Each row of the table is one of 9 point defects in crystals that contain hafnium, and the columns give the maximum gap near the Fermi level and maximum atomic spin moment. All values come from calculations with LAK, run in VASP. The crystal structures had been relaxed with PBEsol before these calculations were made.

```
crystal,crystal structure,defect,max. gap near the Fermi level (eV),max. spin moment of an atom (μB)
Zr3HfO8,I-42m,"Nb-doped, cell of 24 atoms",3.267,0.9
HfO2,P4_2/mnm,"Hf vacancy, cell of 23 atoms",3.741,0.7
ZrHfO4,C2/m,"Zr vacancy, cell of 35 atoms",3.508,0.6
Hf2SiSnO8,I-4m2,"Y-doped, cell of 24 atoms",4.105,0.1
ZrHf3O8,Amm2,"La-doped, cell of 24 atoms",4.316,0.5
HfTi3O8,Cmmm,12.5% N,1.258,0.6
Hf3N4,Fd-3m,"Al-doped, cell of 28 atoms",1.721,0.1
ZrHfGe2O8,I-4m2,"Sb-doped, cell of 36 atoms",2.657,0.2
HfSiGe2O8,Cmmm,12.5% N,1.995,0.6
```

The maximum gap near the Fermi level ranges from 1.258 eV for HfTi3O8 with 12.5% N to 4.316 eV for La-doped ZrHf3O8. Knowing the maximum atomic spin moment of a crystal in this set does not tell you much about its maximum gap near the Fermi level.